The following values are calculated, not measured: mean nearest-neighbour distance and formation energy for 14 crystals of space group C2/m, obtained with r2SCAN in VASP.

```
crystal      mean nearest-neighbour distance (Å)  formation energy (eV/atom)
VGaO4                                     1.7800                       -2.34
LaAl2Cu3O6                                1.9044                       -2.26
ZrTiO4                                    1.9540                       -3.52
ScAl5N6                                   2.0010                       -1.57
Sr2CuAuO4                                 2.0940                       -1.79
LaSc6AlN8                                 2.1543                       -1.87
Sc3GaN4                                   2.1735                       -1.67
Ta4WMo3N8                                 2.1944                       -0.80
Al3Ni2Cu3                                 2.4078                       -0.30
Cd3Os4Si3                                 2.5155                        0.08
TaAsP                                     2.5405                       -0.63
Al3In5P8                                  2.5657                       -0.12
Mg3Zn2Pb3S8                               2.5901                       -0.99
Cd2Pb3Te5                                 3.0684                       -0.45
```

There is a general tendency for the mean nearest-neighbour distance to be larger in crystals whose formation energy is higher, with some departures. Compare Al3Ni2Cu3 with Mg3Zn2Pb3S8. The formation energy is -0.30 eV/atom for Al3Ni2Cu3 and -0.99 eV/atom for Mg3Zn2Pb3S8, so it is higher for Al3Ni2Cu3, yet the mean nearest-neighbour distance of Al3Ni2Cu3, 2.4078 Å, is smaller than the 2.5901 Å of Mg3Zn2Pb3S8. The same departure from the tendency appears for Cd3Os4Si3 and Cd2Pb3Te5. Although Cd3Os4Si3 has the higher formation energy of the two (0.08 eV/atom versus -0.45 eV/atom), its mean nearest-neighbour distance is smaller: 2.5155 Å against 3.0684 Å. The formation energy ranges from -3.52 eV/atom for ZrTiO4 to 0.08 eV/atom for Cd3Os4Si3.